We ran PBE calculations in VASP 6.6.1 for 11 crystals that contain tantalum and report their volume per atom, minimum direct gap and maximum zone-centre phonon frequency without LO shift in the following table.

| crystal | structure | volume per atom (Å³) | minimum direct gap (eV) | max. phonon at Γ, no LO shift (cm⁻¹) |
|---|---|---|---|---|
| Ba2ScTaO6 | Pmm2 | 14.489 | 1.60 | 723.4 |
| TaNbAg2O6 | R-3 | 12.421 | 1.61 | 863.2 |
| TaCu3Se4 | P-43m | 23.611 | 2.05 | 270.1 |
| ScTiTaO6 | P4_2nm | 11.637 | 2.37 | 805.0 |
| TaO2F | P4/mmm | 15.522 | 2.47 | 513.5 |
| Mg2TaAlO6 | P4/mmm | 11.423 | 2.53 | 820.1 |
| NaTaO3 | Pnma | 12.132 | 2.62 | 915.2 |
| KLiTa2O6 | R3m | 12.912 | 2.68 | 919.6 |
| TaNbH2O6 | R3 | 9.208 | 2.95 | 1264.1 |
| LiTaO3 | cubic perovskite | 12.431 | 3.10 | 588.6 |
| LaTiTaO6 | P312 | 13.783 | 3.52 | 727.6 |

The highest maximum zone-centre phonon frequency without LO shift belongs to TaNbH2O6, at 1264.1 cm⁻¹. The lowest belongs to TaCu3Se4, at 270.1 cm⁻¹. As a rule, the maximum zone-centre phonon frequency without LO shift tends to be lower where the volume per atom is larger.

Compare KLiTa2O6 and ScTiTaO6: KLiTa2O6 has a larger volume per atom, 12.912 Å³ against 11.637 Å³, and still its maximum zone-centre phonon frequency without LO shift of 919.6 cm⁻¹ is higher than the 805.0 cm⁻¹ of ScTiTaO6. The tendency also fails for NaTaO3 and Mg2TaAlO6. Although the volume per atom of NaTaO3 (12.132 Å³) is larger than that of Mg2TaAlO6 (11.423 Å³), the maximum zone-centre phonon frequency without LO shift of NaTaO3 (915.2 cm⁻¹) is higher than that of Mg2TaAlO6 (820.1 cm⁻¹).

The calculations do not establish that all of these crystals can be made, and a few of them exist only on paper.